For 16 crystals of space group P3m1 that contain selenium, the elastic constant C33, shear modulus and bulk modulus given below were obtained from PET-OMat-S+D3(BJ) calculations performed in UPET.

```json
[
  {"crystal": "Zn3CdSe2S2", "C33 (GPa)": 123, "shear modulus (GPa)": 24.8, "bulk modulus (GPa)": 63.25},
  {"crystal": "Zn3CdTe2SeS", "C33 (GPa)": 102, "shear modulus (GPa)": 16.7, "bulk modulus (GPa)": 50.72},
  {"crystal": "Zn3CdTe2Se2", "C33 (GPa)": 99, "shear modulus (GPa)": 17.8, "bulk modulus (GPa)": 50.14},
  {"crystal": "Zn3Te2Se", "C33 (GPa)": 97, "shear modulus (GPa)": 22.6, "bulk modulus (GPa)": 52.14},
  {"crystal": "MgZnSe2", "C33 (GPa)": 96, "shear modulus (GPa)": 19.2, "bulk modulus (GPa)": 55.25},
  {"crystal": "Cd2SeS", "C33 (GPa)": 84, "shear modulus (GPa)": 14.6, "bulk modulus (GPa)": 53.41},
  {"crystal": "Cd3Te2Se", "C33 (GPa)": 68, "shear modulus (GPa)": 12.6, "bulk modulus (GPa)": 42.38},
  {"crystal": "Hg3Te2Se", "C33 (GPa)": 67, "shear modulus (GPa)": 12.4, "bulk modulus (GPa)": 40.68},
  {"crystal": "Mg4Te3Se", "C33 (GPa)": 59, "shear modulus (GPa)": 10.8, "bulk modulus (GPa)": 39.21},
  {"crystal": "Mo4Te2Se3S3", "C33 (GPa)": 58, "shear modulus (GPa)": 33.4, "bulk modulus (GPa)": 55.06},
  {"crystal": "ScInSe3", "C33 (GPa)": 55, "shear modulus (GPa)": 16.8, "bulk modulus (GPa)": 37.40},
  {"crystal": "ZrTiSe2S2", "C33 (GPa)": 51, "shear modulus (GPa)": 27.2, "bulk modulus (GPa)": 40.27},
  {"crystal": "ZrHfSnSe6", "C33 (GPa)": 50, "shear modulus (GPa)": 24.2, "bulk modulus (GPa)": 38.49},
  {"crystal": "HfSeS", "C33 (GPa)": 50, "shear modulus (GPa)": 28.6, "bulk modulus (GPa)": 40.72},
  {"crystal": "GaIn3TeSeS2", "C33 (GPa)": 39, "shear modulus (GPa)": 16.1, "bulk modulus (GPa)": 29.36},
  {"crystal": "Ga2Tl2Se3S", "C33 (GPa)": 37, "shear modulus (GPa)": 15.0, "bulk modulus (GPa)": 28.03}
]
```

Across the table, bulk modulus and elastic constant C33 tend to increase together: crystals with a higher bulk modulus mostly have a higher elastic constant C33. Mo4Te2Se3S3 and Zn3CdTe2Se2 run counter to this trend. The bulk modulus is 55.06 GPa for Mo4Te2Se3S3 and 50.14 GPa for Zn3CdTe2Se2, whereas the elastic constant C33 is 58 GPa and 99 GPa, so that the elastic constant C33 of Mo4Te2Se3S3 is lower despite its higher bulk modulus. With almost equal bulk modulus, 55.25 GPa for MgZnSe2 and 55.06 GPa for Mo4Te2Se3S3, the two crystals still differ markedly in elastic constant C33, at 96 GPa and 58 GPa. For Zn3Te2Se 97 GPa, Cd3Te2Se 68 GPa, Hg3Te2Se 67 GPa, which differ only in one element taken down a group, the elastic constant C33 falls steadily. The elastic constant C33 of Zn3CdSe2S2, 123 GPa, is the highest elastic constant C33 in the set. At the other end lies Ga2Tl2Se3S, with 37 GPa.